## Calculated defect formation energy, maximum atomic spin moment and gap between filled and empty levels for copper interstitials

The table lists defect formation energy, maximum atomic spin moment and gap between filled and empty levels for 6 copper interstitials. All values were calculated with r2SCAN in GPAW 26.7.0.

```
crystal     crystal structure                             defect  defect formation energy (eV)  max. spin moment of an atom (μB)  gap between filled and empty levels (eV)
Si3GeO8                    C2  Cu interstitial, cell of 25 atoms                          3.15                               0.3                                      0.73
PbCl2                fluorite  Cu interstitial, cell of 25 atoms                          2.37                               0.2                                      0.65
CaBr2                P4_2/mnm  Cu interstitial, cell of 25 atoms                          3.34                               0.2                                      0.57
AlCuCl4                 P-42c  Cu interstitial, cell of 25 atoms                          2.81                               0.2                                      0.30
ZrHfTiGeO8                I-4  Cu interstitial, cell of 25 atoms                          4.84                               0.7                                      0.23
Mg2TiGeO6                  R3  Cu interstitial, cell of 41 atoms                          4.47                               0.3                                      0.07
```

Gap between filled and empty levels and defect formation energy run in opposite directions, as a rule. A larger gap between filled and empty levels mostly comes with a lower defect formation energy. Exceptions exist. Take the Cu interstitial in Si3GeO8: its gap between filled and empty levels, 0.73 eV, is larger than that of the Cu interstitial in PbCl2, 0.65 eV. Yet its defect formation energy, 3.15 eV, is higher than that of the Cu interstitial in PbCl2, 2.37 eV. At the top for gap between filled and empty levels stands the Cu interstitial in Si3GeO8, with 0.73 eV. At the bottom stands the Cu interstitial in Mg2TiGeO6, with 0.07 eV.